The table lists 12 films with (110) faces that contain ruthenium with their density of states near the Fermi level and surface energy. All values were calculated with r2SCAN in GPAW.

```
crystal,crystal structure,film,DOS within 0.2 eV of the Fermi level (states/eV per atom),surface energy (J/m²)
Al3CuRu2(110),P4/mmm,8.6 Å,0.451,2.0
Al3Ru2(110),I4/mmm,6.5 Å,0.493,2.2
RuMoSi(110),half-Heusler,10.2 Å,0.552,2.6
TiTaRu2(110),P4/mmm,8.7 Å,0.614,2.4
V2RuMo(110),Heusler,8.5 Å,0.800,3.0
Ti2CuRu(110),P4/mmm,8.6 Å,0.836,2.1
TaNbRu2(110),P4/mmm,4.3 Å,0.916,2.4
Nb2PtRu(110),P4/mmm,8.1 Å,0.917,2.4
NbAlRu2(110),P4/mmm,4.4 Å,0.963,2.4
Ta3Ru(110),P4/mmm,4.5 Å,1.051,2.8
ZnRu2Ge(110),P4/mmm,8.4 Å,1.179,1.7
PtRu(110),P4/mmm,5.7 Å,1.313,2.5
```

In this table, the surface energy and the density of states near the Fermi level show no clear relation. At the top of the range lies V2RuMo(110), with a surface energy of 3.0 J/m². At the bottom lies ZnRu2Ge(110), with 1.7 J/m².